# Crystals that contain bromine: calculated minimum optical phonon frequency, electronic permittivity and static permittivity

For 9 crystals that contain bromine, we calculated the minimum optical phonon frequency, electronic permittivity and static permittivity with PBE+D3(BJ), using Quantum ESPRESSO 7.5, and collect the results in the following table.

| crystal | structure | min. optical phonon at Γ (cm⁻¹) | electronic relative permittivity | static relative permittivity |
|---|---|---|---|---|
| BeBr2 | Ibam | 50.5 | 3.1 | 4 |
| BeIBr | Ima2 | 39.0 | 3.5 | 4 |
| CaBr2 | CdI2 type | 98.1 | 3.2 | 6 |
| CaBr2 | Pnnm | 46.5 | 3.3 | 8 |
| CdBr2 | R-3m | 75.6 | 4.2 | 8 |
| CdGeBr6 | R3 | 41.5 | 4.8 | 9 |
| Ca2H2BrCl | P4mm | 108.2 | 4.0 | 9 |
| BiBr3 | P-31m | 33.5 | 4.9 | 12 |
| Al2Se2BrCl | Pmm2 | 64.6 | 5.6 | 14 |

No clear trend links the minimum optical phonon frequency to the electronic permittivity in this table. The minimum optical phonon frequency is highest for Ca2H2BrCl (108.2 cm⁻¹) and lowest for BiBr3 (33.5 cm⁻¹). Averaged over the 3 crystals that contain calcium, the minimum optical phonon frequency is 84.3 cm⁻¹. For the others, the mean is 50.8 cm⁻¹.